For 14 crystals that contain tantalum, density of states near the Fermi level and formation energy were computed using LDA in GPAW, and the results are collected below. Mean atomic masses come from the formulas, not from the calculations.

| crystal | structure | mean atomic mass (u) | DOS within 0.2 eV of the Fermi level (states/eV per atom) | formation energy (eV/atom) |
|---|---|---|---|---|
| TiTaW2 | Pmmm | 149.1 | 1.153 | -0.04 |
| TaVCrC | P-3m1 | 74.0 | 0.741 | -0.10 |
| TiTaRuW | F-43m | 128.4 | 0.525 | -0.14 |
| Ta3Be2 | P4/mbm | 112.2 | 0.828 | -0.15 |
| TaMo2 | I4/mmm | 124.3 | 0.435 | -0.17 |
| TaWC2 | R-3m | 97.2 | 0.374 | -0.27 |
| TaCu2BrN2 | P-6m2 | 69.3 | 0.720 | -0.36 |
| TaNbWC3 | P3m1 | 82.3 | 0.386 | -0.41 |
| Ti3TaSi2Ge2 | Pmmm | 65.7 | 0.607 | -0.47 |
| TaTeS | P-6m2 | 113.5 | 1.082 | -0.76 |
| HfTaNb2N4 | Pmm2 | 75.2 | 0.339 | -1.69 |
| K2TaCl6 | Fm-3m | 52.4 | 0.669 | -1.82 |
| ScTaN2 | P6_3/mmc | 63.5 | 0.025 | -2.10 |
| Ba2TaFeO6 | P4/mmm | 60.7 | 0.257 | -2.91 |

Broadly, where the formation energy is higher, the mean atomic mass is higher too. Compare TaVCrC with TaTeS. The formation energy of TaVCrC is -0.10 eV/atom, that of TaTeS -0.76 eV/atom, and yet the mean atomic mass of TaVCrC (74.0 u) is lower than that of TaTeS (113.5 u).

Of all entries, TiTaW2 has the highest formation energy (-0.04 eV/atom) and Ba2TaFeO6 the lowest (-2.91 eV/atom). The 4 crystals that contain tungsten have a mean formation energy of -0.21 eV/atom. The others average -1.05 eV/atom.